For 10 aluminium-doped crystals, change in volume per atom, density of states near the Fermi level and substitution energy were calculated with r2SCAN in VASP 6.6.1. The table sums up what came out.

```
crystal    crystal structure                      defect  change in volume (%)  DOS within 0.4 eV of the Fermi level (states/eV per atom)  substitution energy (eV)
LaZn               CsCl type  Al-doped, cell of 32 atoms                  0.21                                                        0.9                    −0.087
YZn                CsCl type  Al-doped, cell of 32 atoms                  0.21                                                        0.8                    −0.179
Ba3LiN              P6_3/mmc  Al-doped, cell of 30 atoms                 −3.18                                                        0.7                    −0.080
Nb2Cd3P4               P-43m  Al-doped, cell of 36 atoms                 −1.11                                                        0.5                    −1.008
ZrCuSi2               P4/nmm  Al-doped, cell of 32 atoms                  0.54                                                        0.4                     0.441
Zr3TiSi4                  Pm  Al-doped, cell of 32 atoms                  0.74                                                        0.3                     0.713
ScZr2InN4                R3m  Al-doped, cell of 32 atoms                 −2.07                                                        0.2                    −2.174
Si2Ge3C                 P3m1  Al-doped, cell of 24 atoms                  0.26                                                        0.1                     0.350
SiSnC2                   R3m  Al-doped, cell of 28 atoms                 −2.19                                                        0.1                    −1.943
Ga2SbAs                  R3m  Al-doped, cell of 28 atoms                 −0.12                                                        0.0                    −0.249
```

Of all the crystals listed, Al-doped Zr3TiSi4 has the largest change in volume per atom (0.74 %) and Al-doped Ba3LiN the smallest (−3.18 %). In most cases a higher substitution energy goes along with a larger change in volume per atom. Compare Al-doped Ba3LiN with Al-doped Nb2Cd3P4: Al-doped Ba3LiN has the higher substitution energy, −0.080 eV against −1.008 eV, and still its change in volume per atom is smaller, −3.18 % against −1.11 %. For the record, the defects carry no charge, and the energies assume atoms are exchanged with the pure elements.